Calculated values of band gap and ionisation energy across films with (010) faces

Using optB88-vdW as implemented in CP2K 2026.2, we computed the band gap and ionisation energy of 6 films with (010) faces. The table below summarizes these values. All structures had previously been relaxed with PBEsol, a different method from the one used for the properties.

```
crystal,crystal structure,film,band gap (eV),ionisation energy (eV)
HfTiO4(010),Pc,15.8 Å,3.1,8.2
LiGaS2(010),Pna2_1,7.9 Å,2.8,6.6
BaH2(010),Pnma,10.3 Å,2.6,3.9
AlBN2(010),Cm,4.1 Å,1.4,5.1
PdSeS(010),Pca2_1,5.7 Å,0.9,5.4
Y4InN5(010),Immm,9.7 Å,0.8,3.8
```

In general, the ionisation energy is higher where the band gap is larger, although the trend is not strict. The trend does not hold for BaH2(010) and PdSeS(010). Although the band gap of BaH2(010), 2.6 eV, is larger than that of PdSeS(010), 0.9 eV, its ionisation energy is lower, at 3.9 eV against 5.4 eV. The ionisation energy ranges from 3.8 eV for Y4InN5(010) up to 8.2 eV for HfTiO4(010).